## Thallium-doped crystals and their change in volume per atom, substitution energy and distance to the site's neighbours

The change in volume per atom, substitution energy and distance to the site's neighbours in this table came from HSE06 calculations run in the unnamed code, one for each of the 7 thallium-doped crystals.

\begin{tabular}{lrrrrr}
\hline
crystal & crystal structure & defect & change in volume (\%) & substitution energy (eV) & mean distance to neighbours (Å) \\
\hline
In2SnBi2 & C2/m & Tl-doped, cell of 30 atoms & 0.493 & -0.03 & 3.21 \\
AlAgO2 & P6\_3/mmc & Tl-doped, cell of 32 atoms & 5.607 & 8.37 & 2.16 \\
Sc2AlSi2 & P4/mbm & Tl-doped, cell of 30 atoms & 1.535 & 1.46 & 2.75 \\
InAg2BSe4 & I-4 & Tl-doped, cell of 32 atoms & 0.534 & 1.07 & 2.67 \\
In3AgP2Se2 & P-4m2 & Tl-doped, cell of 32 atoms & 0.363 & 0.99 & 2.60 \\
InBiO3 & R3c & Tl-doped, cell of 40 atoms & 0.953 & 2.67 & 2.27 \\
Mg2Pt & I4/mcm & Tl-doped, cell of 24 atoms & 0.769 & 0.89 & 2.85 \\
\hline
\end{tabular}

On the whole, distance to the site's neighbours and substitution energy pulled in opposite directions here. Where the distance to the site's neighbours was larger, the substitution energy was mostly lower. An exception we marked was Tl-doped Sc2AlSi2. Its distance to the site's neighbours of 2.75 Å was larger than the 2.60 Å of Tl-doped In3AgP2Se2, but its substitution energy of 1.46 eV came out higher than the 0.99 eV of Tl-doped In3AgP2Se2.

The defect energies were for neutral defects, with atoms exchanged with the pure elements.